Calculated values of volume per atom and band gap are given for 7 crystals of 5 elements. The calculations used rVV10 in the unnamed code.

```
crystal        structure  volume per atom (Å³)  band gap (eV)
H2C9S2N2Cl2          P-1                 13.39           1.14
ScGeSnSbS5          P3m1                 23.24           0.67
ScGeSnSbSe5         P3m1                 26.23           0.51
Ta2W2Te3Se2S3       P3m1                 22.87           0.00
SrZrSnPbO6         F-43m                 14.35           3.06
H5C9SClO             P-1                 10.95           1.23
ScGeSnSbTe5         P3m1                 31.75           0.48
```

- Of all the entries, ScGeSnSbTe5 has the largest volume per atom, at 31.75 Å³. The smallest volume per atom, 10.95 Å³, is found for H5C9SClO.
- On the whole, the volume per atom falls as the band gap rises.
- For ScGeSnSbSe5 and Ta2W2Te3Se2S3 the order is different: ScGeSnSbSe5 has the larger band gap (0.51 eV versus 0.00 eV), while its volume per atom (26.23 Å³) is larger than that of Ta2W2Te3Se2S3 (22.87 Å³).
- With one element replaced by the next one down its group each time, the volume per atom rises throughout: ScGeSnSbS5 23.24 Å³, ScGeSnSbSe5 26.23 Å³, ScGeSnSbTe5 31.75 Å³.
- Of the entries, 3 contain germanium. Their mean volume per atom is 27.07 Å³, compared with 15.39 Å³ for the others.

Calculations of this kind do not show whether all of these crystals can be made, and some exist only on paper.